The following table summarizes the elastic constant C12, Young's modulus, elastic constant C13 and density of 16 crystals that contain thorium, as calculated with the unnamed code at the PBEsol level.

```
crystal    structure  C12 (GPa)  Young's modulus (GPa)  C13 (GPa)  density (g/cm³)
ThB2C           R-3m      66.90                 317.06     100.95            9.122
ThLaRu6B4     P6/mmm     178.15                 274.37     156.08           10.650
ThCu2Si2      P4/nmm      79.62                 179.37     118.41            8.509
Th2GaH4       I4/mcm      63.13                 163.52      64.68            9.917
ThCu2Ge2      P4/nmm      81.88                 142.32     113.04            9.770
ThGeSe        I4/mmm      69.04                 138.85      66.38            9.101
ThPt3       P6_3/mmc     148.37                 137.86     153.61           18.512
ThPd2Ge2      I4/mmm      99.24                 136.57     126.78           10.611
ThGeTe        I4/mmm      55.09                 121.19      63.55            9.115
ThAl3       P6_3/mmc      77.16                 113.51      62.64            6.253
ThGa2C          R-3m     102.53                 104.03      42.87            8.575
Th5Sn3      P6_3/mcm      71.77                  94.91      35.16           10.517
Th2Cu         I4/mcm      66.96                  88.90      57.57           11.981
ThSb2         P4/nmm      77.15                  85.21      55.05            9.219
ThBi2         P4/nmm      72.92                  78.38      45.08           11.618
ThCd3       P6_3/mmc      77.16                  54.34      56.50            9.872
```

The lowest Young's modulus is obtained for ThCd3, with 54.34 GPa, and the highest for ThB2C, with 317.06 GPa. On the whole, crystals with a higher elastic constant C13 are found to have a higher Young's modulus. Contrary to this tendency, ThPt3 has a higher elastic constant C13 than ThB2C (153.61 GPa against 100.95 GPa), while its Young's modulus is lower (137.86 GPa against 317.06 GPa). Nearly the same elastic constant C13 is calculated for ThLaRu6B4 (156.08 GPa) and ThPt3 (153.61 GPa), while the values of the Young's modulus, 274.37 GPa and 137.86 GPa, are clearly different.